### Density and mean nearest-neighbour distance of crystals that contain calcium

9 crystals that contain calcium. Columns: density and mean nearest-neighbour distance. Values calculated with PET-MAD-S 1.6, run in UPET. Mean atomic mass: taken from the formula, not computed.

```
crystal                   density (g/cm³)  mean nearest-neighbour distance (Å)  mean atomic mass (u)
SrCaBr4 (R-3m)                        3.9                               3.0993                 74.55
CaAgAs (P-62m)                        5.8                               2.8379                 74.29
Ca2AsI (P3m1)                         3.4                               2.9777                 70.49
CaSbCl (Fmmm)                         4.0                               2.8268                 65.76
CaIrSi3 (I4mm)                        6.0                               2.5006                 63.31
SrCaS2 (P4/mmm)                       3.1                               2.9444                 47.95
CaZnO2 (P-4m2)                        4.4                               2.0648                 34.36
Ca2Cl3F (Pmn2_1)                      2.7                               2.5512                 34.25
KCaF3 (cubic perovskite)              2.6                               2.3869                 27.23
```

Of all entries, SrCaBr4 has the largest mean nearest-neighbour distance and CaZnO2 the smallest (3.0993 Å and 2.0648 Å). In most rows a larger mean nearest-neighbour distance goes with a higher mean atomic mass. SrCaS2 and CaSbCl go against the trend. Mean nearest-neighbour distance: 2.9444 Å and 2.8268 Å. Mean atomic mass: 47.95 u and 65.76 u, so the mean atomic mass of SrCaS2 is lower.